Table of distance to the site's neighbours and change in volume per atom for point defects in crystals that contain gallium

For 16 point defects in crystals that contain gallium, the distance to the site's neighbours and change in volume per atom were calculated with CHGNet 0.3.0, using the chgnet package, and the results are collected in the following table.

| crystal | crystal structure | defect | mean distance to neighbours (Å) | change in volume (%) |
|---|---|---|---|---|
| Ga3AsP2 | Cm | S-doped, cell of 36 atoms | 2.4717 | -0.439 |
| GaIr | CsCl type | Cu-doped, cell of 32 atoms | 2.6689 | -0.061 |
| Al2Ga2AsP3 | Cm | Si-doped, cell of 32 atoms | 2.4428 | 0.194 |
| Ga2AsP | Cm | 12.5% S | 2.4666 | 0.366 |
| Al3Ga2As5 | R3m | Ge-doped, cell of 30 atoms | 2.5184 | 0.411 |
| Ga2In3As2P3 | Cm | Si-doped, cell of 30 atoms | 2.5056 | 0.428 |
| AlGa2N3 | P3m1 | C-doped, cell of 48 atoms | 1.9443 | 0.549 |
| AlGa5P6 | P3m1 | 5% Sn | 2.5536 | 0.949 |
| GaCuS2 | I-42d | Hg-doped, cell of 32 atoms | 2.5557 | 1.448 |
| GaFeCo2 | Heusler | Cd-doped, cell of 32 atoms | 2.6059 | 1.841 |
| ScGaIn2N4 | P3m1 | Sn-doped, cell of 32 atoms | 2.1290 | 1.864 |
| GaCuSe2 | I-42d | 10% Cd | 2.6552 | 1.877 |
| Mn6Ga2CN | P4/mmm | 8.33% Cu | 1.9551 | 1.887 |
| AlGa2P3 | I-4m2 | 25% Mg | 2.5301 | 3.000 |
| AlGaInN3 | P3m1 | Ge-doped, cell of 36 atoms | 2.5351 | 3.494 |
| GaN | I-4m2 | Ge-doped, −2.4% biaxial strain in the (001) plane, cell of 32 atoms | 2.3252 | 3.913 |

Of the crystals listed, Cu-doped GaIr has the largest distance to the site's neighbours, 2.6689 Å, and C-doped AlGa2N3 the smallest, 1.9443 Å. In this table, the change in volume per atom and the distance to the site's neighbours show no clear relation. Although the change in volume per atom is almost equal for Sn-doped ScGaIn2N4 (1.864 %) and GaCuSe2 with 10% Cd (1.877 %), the distance to the site's neighbours differs markedly, at 2.1290 Å against 2.6552 Å.